Calculated substitution energy and density of states near the Fermi level for ruthenium-doped crystals

Here we compare 18 ruthenium-doped crystals. We calculate their substitution energy and density of states near the Fermi level with PBEsol, using Quantum ESPRESSO.

\begin{tabular}{lrrrr}
\hline
crystal & crystal structure & defect & substitution energy (eV) & DOS within 0.4 eV of the Fermi level (states/eV per atom) \\
\hline
In4Sb3As & P3m1 & Ru-doped, cell of 32 atoms & 1.9 & 0.181 \\
CoNi3Si8 & Cmmm & Ru-doped, cell of 24 atoms & 0.3 & 0.221 \\
CoNiSi4 & R-3m & Ru-doped, cell of 24 atoms & 0.9 & 0.229 \\
TiNbO4 & Pmma & Ru-doped, cell of 24 atoms & 5.5 & 0.251 \\
Al3Ir & Cu3Au type & Ru-doped, cell of 32 atoms & 0.5 & 0.292 \\
HfMoCN & P-6 & Ru-doped, cell of 36 atoms & 2.0 & 0.293 \\
MnCoB4 & Pmm2 & Ru-doped, cell of 24 atoms & -0.2 & 0.299 \\
MnAl6 & Cmcm & Ru-doped, cell of 28 atoms & -1.1 & 0.301 \\
TiFe & CsCl type & Ru-doped, cell of 32 atoms & -0.5 & 0.387 \\
WMo3N4 & P-3m1 & Ru-doped, cell of 32 atoms & 2.0 & 0.426 \\
WN & WC type & Ru-doped, cell of 36 atoms & 0.2 & 0.445 \\
MnBe2Co & Heusler & Ru-doped, cell of 32 atoms & 0.4 & 0.468 \\
VO2 & P4\_2/mnm & Ru-doped, cell of 24 atoms & 3.8 & 0.515 \\
PdIrGe & P4/nmm & Ru-doped, cell of 24 atoms & 0.4 & 0.716 \\
AlCo & WC type & Ru-doped, cell of 36 atoms & -0.2 & 0.721 \\
Fe7Co & Im-3m & Ru-doped, cell of 32 atoms & 0.6 & 0.820 \\
FeCo & CsCl type & Ru-doped, cell of 32 atoms & 0.7 & 0.848 \\
IrMo3 & Pm-3n & Ru-doped, cell of 32 atoms & 0.6 & 1.078 \\
\hline
\end{tabular}

The density of states near the Fermi level is highest for Ru-doped IrMo3 and lowest for Ru-doped In4Sb3As: 1.078 states/eV per atom against 0.181 states/eV per atom. We see no clear link between the density of states near the Fermi level and the substitution energy here. If we take the 3 crystals that contain iridium, their density of states near the Fermi level averages 0.695 states/eV per atom. The rest average 0.427 states/eV per atom.

These are neutral defects. Their energies use the pure elements as the reservoir for exchanged atoms.